Band gap and volume per atom across crystals that contain sulfur, computed values

Each of the 10 crystals that contain sulfur in the table was calculated with r2SCAN in the unnamed code, and the columns give the band gap and volume per atom that came out.

```
crystal     structure  band gap (eV)  volume per atom (Å³)
Cd2Hg2TeS3       P3m1            0.0                 27.99
HgPb2SeS2       P-3m1            0.4                 25.49
Zn6Te3SeS2       P31m            0.8                 24.50
Y2S3             Pbcn            2.4                 24.45
LiInS2          I-42d            2.7                 22.83
LiTaS3            R3c            1.2                 19.15
ZnCu2GeS4       I-42m            0.8                 18.52
Ga2S3            R-3c            1.1                 18.18
Nb4Se3S         P-6m2            0.0                 17.44
Cu4SO           P-43m            1.5                 15.84
```

The band gap does not follow the volume per atom in any clear way across these crystals.